How crystals of four elements differ in band gap and effective hole mass

Here are 11 crystals of four elements, with their band gap and effective hole mass as calculated with MVS using VASP 6.6.1. The atoms sit where a prior relaxation with r2SCAN placed them. Unlike the other columns, the mean atomic mass needs no calculation, since the formula alone fixes it.

| crystal | structure | mean atomic mass (u) | band gap (eV) | hole mass (mₑ) |
|---|---|---|---|---|
| ZnInAsSe | R3m | 83.52 | 1.52 | 0.25 |
| GaTlCu2S4 | I-42m | 66.18 | 0.30 | 0.30 |
| ZnBiAsSe | R3m | 107.06 | 0.62 | 0.38 |
| Ga2CuAsS2 | I-4m2 | 57.01 | 0.92 | 0.45 |
| GaCu2BS4 | I-42m | 41.98 | 1.43 | 0.53 |
| GaAg2BiS4 | I-42m | 77.84 | 1.05 | 0.64 |
| Be2InCuS4 | I-42m | 40.58 | 2.57 | 0.70 |
| Si2GeSn3N8 | Cm | 42.64 | 2.01 | 0.72 |
| La4TeSO4 | Cmmm | 77.93 | 3.08 | 0.72 |
| Mg2ZnC3N6 | C2/m | 19.51 | 3.79 | 1.00 |
| ScGaCu2S4 | I-42m | 46.25 | 1.47 | 1.41 |

By and large, the larger the effective hole mass, the larger the band gap. The tendency has exceptions, among them Ga2CuAsS2 and ZnInAsSe. Although the effective hole mass of Ga2CuAsS2 is larger, at 0.45 mₑ against 0.25 mₑ, its band gap is smaller: 0.92 eV against 1.52 eV. Looking at effective hole mass alone, ScGaCu2S4 leads with 1.41 mₑ, and ZnInAsSe trails with 0.25 mₑ.